# Crystals that contain tin, elastic constant C11 and shear modulus

Below are 10 crystals that contain tin with their elastic constant C11 and shear modulus. I computed every value in VASP at the rVV10 level.

\begin{tabular}{lrr}
\hline
crystal & C11 (GPa) & shear modulus (GPa) \\
\hline
SnPbO3 (cubic perovskite) & 271 & 82 \\
SnO2 (I4\_1/amd) & 272 & 45 \\
TiSnPb2O6 (P4mm) & 194 & 35 \\
GeSnS2 (P4/mmm) & 100 & 33 \\
GeSnSe2 (P4/mmm) & 93 & 33 \\
GeSnTe2 (P4/mmm) & 82 & 31 \\
CdSnS2 (P4/mmm) & 98 & 29 \\
GeSnO2 (P4/nmm) & 97 & 21 \\
BaSnO2 (P4mm) & 89 & 20 \\
SnSe2 (CdI2 type) & 91 & 16 \\
\hline
\end{tabular}

As a rule, the elastic constant C11 is higher where the shear modulus is higher, though not in every case. Compare GeSnSe2 with CdSnS2. With 33 GPa against 29 GPa, GeSnSe2 has a higher shear modulus, yet its elastic constant C11 of 93 GPa is lower than the 98 GPa of CdSnS2. GeSnTe2 and GeSnO2 also go against the tendency. GeSnTe2 has the higher shear modulus (31 GPa against 21 GPa), yet its elastic constant C11 of 82 GPa is lower than that of GeSnO2, which is 97 GPa.